**Table of minimum direct gap and electron affinity for films that contain aluminium**

This table collects minimum direct gap and electron affinity for 13 films that contain aluminium, all obtained from HSE06@PBE calculations in GPAW 26.7.0. Structures: relaxed in advance with PBEsol, not with the method used for these values.

| crystal | crystal structure | film | minimum direct gap (eV) | electron affinity (eV) |
|---|---|---|---|---|
| AlGaIn2P4(010) | Cm | 8.0 Å | 2.57 | 3.5 |
| Al2BAs3(11-20) | P3m1 | 7.6 Å | 1.56 | 4.1 |
| AlBP2(11-20) | P3m1 | 3.5 Å | 1.99 | 4.1 |
| AlIn2As3(010) | Imm2 | 6.3 Å | 1.58 | 4.3 |
| AlIn3P4(11-20) | P3m1 | 6.1 Å | 1.89 | 4.1 |
| Al2In2S5O(100) | C2 | 18.1 Å | 1.83 | 4.5 |
| AlGa4N5(100) | I-4 | 10.6 Å | 0.59 | 5.7 |
| Al2GaSbP2(010) | – | 12 Å, Sb at the surface | 1.06 | 3.8 |
| Al2O3(0001) | R-3c | 10.9 Å | 6.52 | 1.4 |
| AlGaO3(11-20) | R-3 | 9.8 Å | 4.08 | 4.3 |
| AlGa3SbAs3(010) | Cm | 6.1 Å | 0.97 | 4.6 |
| AlHO2(010) | Pnma | 7.1 Å | 5.70 | 2.2 |
| Al2In3As5(100) | Imm2 | 6.3 Å | 1.17 | 4.5 |

Most crystals with a larger minimum direct gap show a smaller electron affinity. Compare AlGaO3(11-20) and Al2GaSbP2(010). The minimum direct gap is 4.08 eV for AlGaO3(11-20) and 1.06 eV for Al2GaSbP2(010), and the electron affinity is 4.3 eV for AlGaO3(11-20) and 3.8 eV for Al2GaSbP2(010). The crystal with the larger minimum direct gap thus has the larger electron affinity, against the tendency. The electron affinity is largest for AlGa4N5(100), at 5.7 eV, and smallest for Al2O3(0001), at 1.4 eV. Averaged over the 4 crystals that contain oxygen, the electron affinity is 3.1 eV. Over the remaining crystals it is 4.3 eV.